For each of 6 crystals of four elements, the density and band gap were calculated with AM05 using SIESTA and are given in the table below.

| crystal | density (g/cm³) | band gap (eV) |
|---|---|---|
| TiNb2NiCu6 (P4mm) | 8.6 | 0.000 |
| TiMoCN (P3m1) | 7.0 | 0.000 |
| ZnCd2SeS2 (P3m1) | 4.9 | 1.269 |
| Ca2TiSnO6 (P4/mmm) | 4.6 | 1.887 |
| BaLaBiCl8 (C2) | 4.3 | 2.883 |
| KNaSeO4 (P-3m1) | 3.1 | 3.109 |

The density ranges from 3.1 g/cm³ for KNaSeO4 to 8.6 g/cm³ for TiNb2NiCu6. Sorting by band gap shows a tendency: a larger band gap is usually paired with a lower density. For the 3 crystals that contain titanium, the mean density is 6.7 g/cm³, compared with 4.1 g/cm³ for the others.